**Crystals of space group P4/mmm compared by density, Young's modulus and elastic constant C44**

The table covers 13 crystals of space group P4/mmm. For each one it lists the density, Young's modulus and elastic constant C44, as calculated in SevenNet with SevenNet-l3i5+D3(BJ).

\begin{tabular}{lrrr}
\hline
crystal & density (g/cm³) & Young's modulus (GPa) & C44 (GPa) \\
\hline
CsN3 & 3.2 & 15.9 & 2.63 \\
RbN3 & 2.7 & 18.6 & 2.87 \\
KN3 & 2.0 & 18.8 & 1.51 \\
CsRbF2 & 4.8 & 24.9 & 2.27 \\
Sr2ScBiO6 & 6.1 & 171.9 & 44.60 \\
RbHf2AlO6 & 6.5 & 209.8 & 49.22 \\
BaCaHf2O6 & 7.4 & 229.6 & 65.01 \\
Sr2NbAlO6 & 5.3 & 250.1 & 98.52 \\
Ba2TaAlO6 & 7.4 & 251.3 & 115.61 \\
TaAlPb2O6 & 9.7 & 252.3 & 98.90 \\
Ca2TaAlO6 & 5.5 & 257.6 & 85.49 \\
ScInN2 & 6.5 & 261.1 & 93.09 \\
KNaTa2O6 & 6.8 & 273.1 & 73.50 \\
\hline
\end{tabular}

The highest density in the table belongs to TaAlPb2O6, at 9.7 g/cm³, and the lowest to KN3, at 2.0 g/cm³. A higher elastic constant C44 usually goes with a higher density in this table. This is a tendency, and it has exceptions. The tendency does not hold everywhere. Take Sr2NbAlO6 and BaCaHf2O6: Sr2NbAlO6 has the higher elastic constant C44, 98.52 GPa against 65.01 GPa, but its density of 5.3 g/cm³ is lower than the 7.4 g/cm³ of BaCaHf2O6. Consider KN3 2.0 g/cm³, RbN3 2.7 g/cm³, CsN3 3.2 g/cm³. One element is replaced by the next one down its group each time, and each time the density goes up.